Bulk modulus and band gap for a set of crystals that contain oxygen

Using VASP and optB86b-vdW, we calculated the bulk modulus and band gap of 10 crystals that contain oxygen, and the table that follows lists them for each crystal.

| crystal | structure | bulk modulus (GPa) | band gap (eV) |
|---|---|---|---|
| Ba2TiSnO6 | Fm-3m | 160.21 | 2.9 |
| ZnO | rock salt | 176.88 | 0.9 |
| MgO | rock salt | 160.00 | 4.8 |
| Sr3SnO | Pm-3m | 48.73 | 0.0 |
| Mg3ZnO4 | P4/mmm | 164.09 | 2.6 |
| Ca3SnO | Pm-3m | 59.81 | 0.0 |
| MgZnO2 | P3m1 | 128.76 | 1.8 |
| SnPb3O | Pm-3m | 59.97 | 0.0 |
| BaSnO3 | cubic perovskite | 145.68 | 0.7 |
| Mg3ZnO4 | Cmmm | 163.91 | 3.4 |

On the whole, the bulk modulus rises along with the band gap: where the band gap is larger, the bulk modulus is usually higher too. You can see an exception in MgO and ZnO: MgO has the larger band gap of the two, 4.8 eV compared with 0.9 eV, and still its bulk modulus (160.00 GPa) is lower than that of ZnO (176.88 GPa). The 4 crystals that contain magnesium have a mean band gap of 3.1 eV, while the others average 0.8 eV.